Each of the 11 films that contain iron below appears with its density of states near the Fermi level, work function and maximum atomic spin moment. The values come from calculations with PBEsol in Quantum ESPRESSO.

```
crystal           crystal structure                     film  DOS within 0.2 eV of the Fermi level (states/eV per atom)  work function (eV)  max. spin moment of an atom (μB)
Al2FeIr(110)                Heusler                    6.2 Å                                                      1.113               4.838                             2.022
FeNi(100)                    P4/nmm                    7.3 Å                                                      1.106               4.331                             2.819
FeNiPd(010)                    Imm2                    5.3 Å                                                      1.203               4.633                             3.050
FeB(001)                          –    7 Å, B at the surface                                                      0.792               5.123                             1.628
FeCo(001)                      P2/c                    8.0 Å                                                      0.954               4.500                             2.769
V2AlFe3(101)                      –  11 Å, Fe at the surface                                                      0.728               3.902                             1.832
Fe5Ge3Pb2(10-10)                  –   7 Å, Pb at the surface                                                      0.830               4.194                             2.195
MnAl2Fe(110)                 P4/mmm                    6.1 Å                                                      1.138               4.819                             2.867
Fe3B10P2(010)                     –    8 Å, P at the surface                                                      0.388               5.235                             0.833
FeRu2(0001)                       –  13 Å, Fe at the surface                                                      1.359               4.595                             2.660
MnFe3NiPt(110)                 P4mm                    5.4 Å                                                      1.114               4.777                             3.585
```

A higher density of states near the Fermi level usually goes with a larger maximum atomic spin moment, although the trend is not strict. Compare FeRu2(0001) with MnFe3NiPt(110): the density of states near the Fermi level of FeRu2(0001), 1.359 states/eV per atom, exceeds that of MnFe3NiPt(110), 1.114 states/eV per atom, yet the maximum atomic spin moment of FeRu2(0001), 2.660 μB, is smaller than the 3.585 μB of MnFe3NiPt(110). With almost equal density of states near the Fermi level (1.113 states/eV per atom for Al2FeIr(110), 1.114 states/eV per atom for MnFe3NiPt(110)), the two crystals still reach quite different values of maximum atomic spin moment, 2.022 μB and 3.585 μB.